Here are 10 crystals of space group I-4m2, each with its elastic constant C12, elastic constant C11 and formation energy. The numbers come from calculations with PBEsol, run in the unnamed plane-wave code.

```
crystal	C12 (GPa)	C11 (GPa)	formation energy (eV/atom)
Hf2TiNbN4	118.0	653	-1.700
TiTa2NbGe4	44.3	370	-0.161
LaTaSiGeO8	59.9	355	-2.637
LaCuAuGe2	54.1	174	-0.619
In2CuPSe2	33.8	106	-0.336
In2CuAsSe2	31.8	100	-0.324
GaIn2SbAs2	26.8	92	-0.142
In2CuSbSe2	30.6	89	-0.242
CdHg4S5	38.9	88	-0.287
Mg3Te2Se	24.6	61	-0.941
```

The elastic constant C11 spans a range from 61 GPa for Mg3Te2Se to 653 GPa for Hf2TiNbN4. The elastic constant C12 and the elastic constant C11 mostly move together. A higher elastic constant C12 usually comes with a higher elastic constant C11. Compare CdHg4S5 with In2CuAsSe2. The elastic constant C12 is 38.9 GPa for CdHg4S5 and 31.8 GPa for In2CuAsSe2. The elastic constant C11 is 88 GPa for CdHg4S5 and 100 GPa for In2CuAsSe2. So CdHg4S5 has the higher elastic constant C12 but the lower elastic constant C11. In In2CuPSe2 106 GPa, In2CuAsSe2 100 GPa, In2CuSbSe2 89 GPa, a single element moves down its group. The elastic constant C11 drops steadily along the way. Split the table in two. The 4 crystals that contain selenium average 89 GPa in elastic constant C11, and the remaining ones average 289 GPa.